**Calculated density of states near the Fermi level and mean nearest-neighbour distance for films with (100) faces that contain phosphorus**

This section reports calculated values of the density of states near the Fermi level and mean nearest-neighbour distance for 6 films with (100) faces that contain phosphorus. All calculations were carried out in VASP 6.6.1 at the PBEsol level.

```
crystal        crystal structure                    film  DOS within 0.2 eV of the Fermi level (states/eV per atom)  mean nearest-neighbour distance (Å)
Fe3NiP2(100)              Pmn2_1                   5.3 Å                                                      0.952                               2.2076
MnP(100)                    Pnma                   7.7 Å                                                      0.856                               2.2576
CrMoP4(100)                    –  7 Å, Mo at the surface                                                      0.543                               2.3421
W3BiP2(100)                    –  8 Å, Bi at the surface                                                      0.531                               2.5330
Ga5Sb3P2(100)                  –  14 Å, P at the surface                                                      0.410                               2.6275
Bi3As2P(100)                   –  11 Å, P at the surface                                                      0.182                               2.6641
```

Without exception, the order of the crystals by mean nearest-neighbour distance runs opposite to their order by density of states near the Fermi level. The highest density of states near the Fermi level in the table belongs to Fe3NiP2(100) (0.952 states/eV per atom), whereas the lowest density of states near the Fermi level is found for Bi3As2P(100) (0.182 states/eV per atom).